Crystals of the NiAs type compared by Fermi velocity and density of states at the Fermi level

We calculated the Fermi velocity and density of states at the Fermi level of 6 crystals of the NiAs type with PBEsol. The calculations used FLEUR MaX-R8.1. The table gives the results. All geometries had been optimized with PBE before this work. Mean atomic masses are taken from the formula alone.

| crystal | mean atomic mass (u) | mean Fermi velocity (×10⁵ m/s) | DOS at the Fermi level (states/eV per atom) |
|---|---|---|---|
| CoSn | 88.8 | 4.53 | 0.8 |
| MnS | 43.5 | 3.41 | 0.7 |
| CuSn | 91.1 | 11.40 | 0.3 |
| CoTe | 93.3 | 3.66 | 0.8 |
| RhSn | 110.8 | 7.91 | 0.4 |
| MnSe | 67.0 | 3.99 | 0.6 |

The density of states at the Fermi level largely runs against the Fermi velocity. Crystals with a higher Fermi velocity mostly show a lower density of states at the Fermi level. CoSn and MnS go against this trend. The Fermi velocity of CoSn is higher (4.53 ×10⁵ m/s against 3.41 ×10⁵ m/s). Yet its density of states at the Fermi level is higher: 0.8 states/eV per atom against 0.7 states/eV per atom.